The table holds calculated minimum direct gap and mean nearest-neighbour distance. It covers 13 crystals that contain calcium. The calculations used LAK in VASP. Mean atomic mass comes from the chemical formula alone, not from the calculations.

| crystal | mean atomic mass (u) | minimum direct gap (eV) | mean nearest-neighbour distance (Å) |
|---|---|---|---|
| Ca2LaGeP (P4mm) | 64.53 | 0.45 | 2.82 |
| Ca2LaSiP (P4mm) | 55.62 | 0.52 | 2.80 |
| Na2CaIN (P4/mmm) | 45.39 | 0.57 | 2.62 |
| BaCaMg4As4 (P2/m) | 57.43 | 1.77 | 2.77 |
| Ca2HN (P-3m1) | 23.79 | 2.10 | 2.48 |
| CaTi2PbO6 (P4/mmm) | 43.90 | 2.59 | 2.11 |
| Ca2TiSiO6 (P4/mmm) | 25.21 | 3.08 | 1.97 |
| Ca2BiSbO6 (C2/m) | 50.69 | 3.62 | 2.10 |
| Ca2TiSnO6 (Fm-3m) | 34.27 | 3.70 | 2.12 |
| Ca2ZrO4 (I4/mmm) | 33.63 | 4.12 | 2.11 |
| Ca2ZrHfO6 (Fm-3m) | 44.59 | 4.21 | 2.22 |
| CaH12Br2O6 (P321) | 14.67 | 4.46 | 1.18 |
| CaSnB2O6 (R-3) | 27.64 | 5.18 | 1.55 |

The minimum direct gap is largest for CaSnB2O6, 5.18 eV, and smallest for Ca2LaGeP, 0.45 eV. As a rule, the mean nearest-neighbour distance is smaller where the minimum direct gap is larger. The rule is not strict. An exception: Ca2ZrHfO6 has a larger minimum direct gap than Ca2TiSiO6 (4.21 eV against 3.08 eV). Its mean nearest-neighbour distance is larger all the same (2.22 Å against 1.97 Å). For the 8 crystals that contain oxygen, the minimum direct gap averages 3.87 eV. The remaining crystals average 1.08 eV.